**Table: effective electron mass, mean nearest-neighbour distance and formation energy of crystals of three elements**

This table holds effective electron mass, mean nearest-neighbour distance and formation energy of 12 crystals of three elements, each computed with r2SCAN+D3(BJ) using VASP.

| crystal | structure | electron mass (mₑ) | mean nearest-neighbour distance (Å) | formation energy (eV/atom) |
|---|---|---|---|---|
| ScInTe3 | P3m1 | 0.472 | 2.8060 | -0.72 |
| Ga3In5Te8 | P3m1 | 0.279 | 2.7164 | -0.42 |
| SnPbBr6 | P312 | 0.792 | 2.6820 | -1.05 |
| HgSnSe2 | R3m | 0.310 | 2.6757 | -0.20 |
| SnSeS | Pm | 0.552 | 2.6140 | -0.50 |
| SiSbTe3 | R-3 | 0.140 | 2.5926 | -0.13 |
| ZrSn3S8 | P-3m1 | 0.567 | 2.5702 | -0.85 |
| WSeS | P-3m1 | 0.534 | 2.4494 | -0.78 |
| Ga8Se5S3 | P3m1 | 0.222 | 2.4050 | -0.72 |
| P8Se11S | P1 | 0.986 | 2.2585 | -0.08 |
| MgGeN2 | Pna2_1 | 0.262 | 1.9142 | -0.82 |
| CuC2N3 | Cmcm | 0.368 | 1.2929 | 0.27 |

Across these entries the effective electron mass and the formation energy vary without a clear pattern between them. P8Se11S has the largest effective electron mass (0.986 mₑ), SiSbTe3 the smallest (0.140 mₑ).